### Table of substitution energy and distance to the site's neighbours for arsenic-doped crystals that contain selenium

For 10 arsenic-doped crystals that contain selenium, the substitution energy and distance to the site's neighbours given below were calculated with PBE+D3(BJ) using GPAW 26.7.0.

| crystal | crystal structure | defect | substitution energy (eV) | mean distance to neighbours (Å) |
|---|---|---|---|---|
| Se | P3_121 | As-doped, cell of 27 atoms | 0.2 | 2.474 |
| Mo2TeSeS2 | P3m1 | As-doped, cell of 24 atoms | 1.4 | 2.538 |
| WMoSe4 | P-6m2 | As-doped, cell of 24 atoms | 1.4 | 2.530 |
| NbWTe2Se2 | P3m1 | As-doped, cell of 24 atoms | 1.4 | 2.545 |
| Nb2SeS3 | P3m1 | As-doped, cell of 24 atoms | 1.5 | 2.620 |
| NbMoSeS3 | P3m1 | As-doped, cell of 24 atoms | 1.5 | 2.706 |
| NbSeS | P-3m1 | As-doped, cell of 24 atoms | 1.7 | 2.634 |
| Al4TeSe2S | P3m1 | As-doped, cell of 32 atoms | 1.7 | 2.416 |
| MoSeS | P-3m1 | As-doped, cell of 36 atoms | 1.8 | 2.528 |
| TaMoSe2S2 | P3m1 | As-doped, −1.5% biaxial strain in the (0001) plane, cell of 24 atoms | 1.9 | 2.541 |

In these crystals, the substitution energy and the distance to the site's neighbours do not appear to be related in any clear way. The distance to the site's neighbours is largest for As-doped NbMoSeS3, with 2.706 Å, and smallest for As-doped Al4TeSe2S, with 2.416 Å.

The energies listed apply to neutral defects, taking the pure elements as the source and sink of exchanged atoms.